This brief covers 13 crystals of space group P1. The formation energy and band gap in the table come from my r2SCAN calculations in GPAW. Caveat: calculations of this kind say nothing about whether all of these crystals can be made, and some have only been described on paper.

```
crystal         formation energy (eV/atom)  band gap (eV)
SiGeSO3                            -1.8406            4.2
Mg3ZnSi2Ge2O12                     -2.5090            3.9
Mg3ZnSi2Ge2N8                      -0.9253            3.7
Li4SiGeS6                          -1.1284            3.0
Li4Mg2Sn2SeS7                      -1.2249            2.9
Ta6NbSbN8O8                        -1.8869            2.5
AlAgTeS                            -0.6425            1.5
NaAg3Ge2S6                         -0.4755            1.3
Cd2Cu4Si2Te7Se                     -0.1806            0.0
Si3Ge2Sn2PbC4                       0.6096            0.0
MgGeSbAs                           -0.1731            0.0
TaNb2W3                            -0.0694            0.0
CuInS2                             -0.6234            0.0
```

The formation energy is highest for Si3Ge2Sn2PbC4 and lowest for Mg3ZnSi2Ge2O12, at 0.6096 eV/atom and -2.5090 eV/atom respectively. The band gap and the formation energy tend to move in opposite directions in this table. Compare Mg3ZnSi2Ge2N8 with Ta6NbSbN8O8: Mg3ZnSi2Ge2N8 has the larger band gap (3.7 eV versus 2.5 eV), but a formation energy (-0.9253 eV/atom) that is higher than that of Ta6NbSbN8O8 (-1.8869 eV/atom). Mean formation energy: -2.0788 eV/atom for the 3 crystals that contain oxygen, -0.4834 eV/atom for all others.